PBE0 calculations in Quantum ESPRESSO gave the minimum direct gaps listed here for 7 crystals of three elements. All structures had been relaxed with r2SCAN+D3(BJ) first. The mean atomic mass is not a calculated result but follows from the formula.

| crystal | structure | mean atomic mass (u) | minimum direct gap (eV) |
|---|---|---|---|
| AlBN2 | Pmm2 | 16 | 4.5 |
| MgHfO3 | P4mm | 50 | 4.5 |
| B6PN5 | P-6m2 | 14 | 1.0 |
| ZrTiS4 | P-3m1 | 45 | 1.8 |
| MgTiO3 | P4mm | 24 | 5.7 |
| TiCl2F2 | Cmmm | 31 | 3.4 |
| MgCu2F12 | P-4m2 | 25 | 2.3 |

- At the extremes of minimum direct gap stand MgTiO3 with 5.7 eV and B6PN5 with 1.0 eV.
- In this table, mean atomic mass and minimum direct gap show no clear relation.
- The 3 crystals that contain magnesium have a mean minimum direct gap of 4.2 eV, the others one of 2.7 eV.